Computed values of longitudinal speed of sound and estimated Vickers hardness for crystals that contain silicon

Listed below are 15 crystals that contain silicon with their longitudinal speed of sound and estimated Vickers hardness, as computed with PBEsol in the unnamed code. The mean atomic mass is determined by the formula and requires no calculation.

| crystal | structure | mean atomic mass (u) | longitudinal speed of sound (km/s) | estimated Vickers hardness (GPa) |
|---|---|---|---|---|
| SiSn4 | R-3m | 100.58 | 3.9 | 3.6 |
| SiSn | zinc blende | 73.40 | 5.0 | 5.8 |
| Si3Ge3Sn2 | P3m1 | 67.45 | 5.0 | 5.7 |
| SiGe11 | P3m1 | 68.92 | 5.1 | 7.2 |
| Si2Sn | Cm | 58.29 | 5.7 | 6.5 |
| Si3Sn | C2/m | 50.74 | 6.2 | 7.2 |
| SiSn2N4 | P2_1/m | 45.93 | 6.3 | 6.8 |
| Si9GeSn2 | P31m | 46.90 | 6.4 | 7.1 |
| Si2GeSn3N8 | Pm | 42.64 | 6.5 | 7.8 |
| Si9GeSn2 | Cm | 46.90 | 6.5 | 7.7 |
| Si3Ge | C2/m | 39.22 | 7.3 | 8.9 |
| Si8SnC3 | Cm | 31.62 | 8.4 | 13.0 |
| Si7C | Pm | 26.08 | 8.7 | 9.8 |
| Si5C7 | C2 | 18.71 | 11.9 | 26.5 |
| SiC | zinc blende | 20.05 | 12.1 | 28.2 |

The estimated Vickers hardness and the longitudinal speed of sound tend to increase together across the table. SiGe11 and SiSn2N4 are one exception. SiGe11 has the higher estimated Vickers hardness of the two, 7.2 GPa compared with 6.8 GPa, while its longitudinal speed of sound, 5.1 km/s, is lower than that of SiSn2N4, 6.3 km/s. The estimated Vickers hardness is highest for SiC, at 28.2 GPa, and lowest for SiSn4, at 3.6 GPa.